**Calculated values of maximum zone-centre phonon frequency without LO shift, elastic constant C11 and elastic constant C13 across crystals of space group P-6m2**

Using UPET at the PET-OMAD-S level, we calculated the maximum zone-centre phonon frequency without LO shift, elastic constant C11 and elastic constant C13 of 10 crystals of space group P-6m2. The results are tabulated below.

| crystal | max. phonon at Γ, no LO shift (cm⁻¹) | C11 (GPa) | C13 (GPa) |
|---|---|---|---|
| TiAlMoC | 680 | 286 | 95.40 |
| HfTiN2 | 680 | 467 | 106.22 |
| HfVN2 | 676 | 490 | 157.06 |
| LaScO3 | 648 | 161 | 64.24 |
| HfNbN2 | 621 | 460 | 167.29 |
| Nb2SiC | 610 | 289 | 117.45 |
| NbAlC2 | 578 | 419 | 101.88 |
| Al3Ag | 312 | 127 | 74.02 |
| ScTi6Mo | 278 | 158 | 93.97 |
| InCuAu2 | 207 | 132 | 107.01 |

Although the elastic constant C11 of LaScO3 (161 GPa) is close to that of ScTi6Mo (158 GPa), their maximum zone-centre phonon frequency without LO shift differs markedly: 648 cm⁻¹ against 278 cm⁻¹. As a rule, though not in every case, the maximum zone-centre phonon frequency without LO shift is higher where the elastic constant C11 is higher. HfNbN2 and TiAlMoC go against this tendency. HfNbN2 has the higher elastic constant C11 (460 GPa against 286 GPa), yet its maximum zone-centre phonon frequency without LO shift is lower (621 cm⁻¹ against 680 cm⁻¹). The comparison of NbAlC2 with LaScO3 also runs counter to the trend. With 419 GPa, NbAlC2 has the higher elastic constant C11 (the value for LaScO3 is 161 GPa), but its maximum zone-centre phonon frequency without LO shift of 578 cm⁻¹ is lower than the 648 cm⁻¹ obtained for LaScO3. The mean maximum zone-centre phonon frequency without LO shift is 659 cm⁻¹ among the 3 crystals that contain nitrogen and 473 cm⁻¹ among the rest.